**Table of net spin moments per atom for crystals that contain tungsten**

For 7 crystals that contain tungsten, we report the net spin moments per atom as obtained from calculations with PBEsol, run in VASP 6.6.1. Unlike the other columns, the mean atomic mass is not calculated in these runs. It is derived from the formula alone.

| crystal | net moment per atom (μB) | mean atomic mass (u) |
|---|---|---|
| CoIr3W2 (R-3m) | 0.219 | 167 |
| CoCuW8Si2 (P422) | 0.016 | 137 |
| FeCo2Ni2W3 (Cmm2) | 0.264 | 105 |
| CoNiW2Si2 (R-3m) | 0.233 | 90 |
| Co6RuW (P-6m2) | 0.412 | 80 |
| Ba2CuWO6 (I4/mmm) | 0.086 | 62 |
| HfVW2O8 (P-4m2) | 0.044 | 60 |

The net spin moment per atom ranges from 0.016 μB for CoCuW8Si2 up to 0.412 μB for Co6RuW. There is no evident connection between the mean atomic mass and the net spin moment per atom of the crystals listed here.